# A table of density of states near the Fermi level and lattice parameter a for crystals of the Cu3Au type

The following table gives 10 crystals of the Cu3Au type together with their density of states near the Fermi level and lattice parameter a, as obtained from r2SCAN+D3(BJ) calculations run in VASP.

```
crystal  DOS within 0.2 eV of the Fermi level (states/eV per atom)  a (Å)
LaPb3                                                          0.6   4.91
La3In                                                          1.4   5.04
Ag3Sn                                                          0.3   4.19
La3Pb                                                          1.4   5.04
La3Tl                                                          1.4   5.03
LaIn3                                                          0.5   4.74
Ag3Au                                                          0.3   4.08
MgAg3                                                          0.3   4.08
La3Sn                                                          1.4   5.00
La3Al                                                          1.3   4.95
```

Taking the mean lattice parameter a of the 7 crystals that contain lanthanum gives 4.96 Å, and the same mean for all the others gives 4.12 Å. If you sort the table by density of states near the Fermi level, you will find that a higher density of states near the Fermi level generally means a larger lattice parameter a.